# Calculated density and volume per atom of crystals of space group Pm-3n

PBEsol calculations performed in the unnamed plane-wave code provide the density and volume per atom of the 9 crystals of space group Pm-3n collected here. Unlike the other columns, the mean atomic mass is determined by the formula alone and was not calculated.

```
crystal  mean atomic mass (u)  density (g/cm³)  volume per atom (Å³)
As                       74.9              6.6                 18.76
MgO                      20.2              2.3                 14.56
Mo3Os                   119.5             13.2                 15.09
C                        12.0              2.9                  6.96
La                      138.9              6.8                 33.75
Si                       28.1              3.2                 14.41
W                       183.8             19.2                 15.92
Co                       58.9              9.2                 10.64
Nb3Ga                    87.1              8.6                 16.78
```

- Volume per atom and mean atomic mass are positively correlated in this set: crystals whose volume per atom is larger mostly have a higher mean atomic mass.
- The trend does not hold for As and Mo3Os. Although the volume per atom of As, 18.76 Å³, is larger than that of Mo3Os, 15.09 Å³, the mean atomic mass of As (74.9 u) is lower than that of Mo3Os (119.5 u).
- No crystal in the table exceeds the volume per atom of La (33.75 Å³), and none falls below that of C (6.96 Å³).